Table of shear modulus, mean nearest-neighbour distance and bulk modulus for crystals that contain potassium

For 12 crystals that contain potassium I calculated the shear modulus, mean nearest-neighbour distance and bulk modulus with SevenNet-0+D3(BJ), running the calculations in SevenNet 0.13.0. The table lists the results.

```
crystal                   shear modulus (GPa)  mean nearest-neighbour distance (Å)  bulk modulus (GPa)
KBr (rock salt)                            10                                 3.28                15.9
RbKS (P4/nmm)                              10                                 3.17                19.3
KNa4LiSb2 (R-3m)                            9                                 3.03                20.4
K3NaS2O8 (P-3m1)                           21                                 1.81                36.7
RbKMnF4 (I4mm)                             19                                 2.28                39.1
RbKBi2F8 (P2/m)                            22                                 2.39                46.1
KNaNb2O6 (R3)                              31                                 2.03                70.1
Rb2KNb3O9 (P3m1)                           27                                 2.10               113.3
RbK2Nb3O9 (P3m1)                           30                                 2.09               118.9
KScSn2O6 (Amm2)                            56                                 2.10               119.9
KLaHf2O6 (Pmm2)                            82                                 2.19               152.1
KTaO3 (cubic perovskite)                  116                                 2.17               190.7
```

Crystals with a higher shear modulus mostly have a higher bulk modulus as well. Compare KBr with KNa4LiSb2. With 10 GPa against 9 GPa, KBr has a higher shear modulus, yet its bulk modulus of 15.9 GPa is lower than the 20.4 GPa of KNa4LiSb2. For the 7 crystals that contain oxygen, the bulk modulus averages 114.5 GPa, against 28.2 GPa for the remaining ones. Of all the crystals here, KTaO3 has the highest bulk modulus (190.7 GPa) and KBr the lowest bulk modulus (15.9 GPa).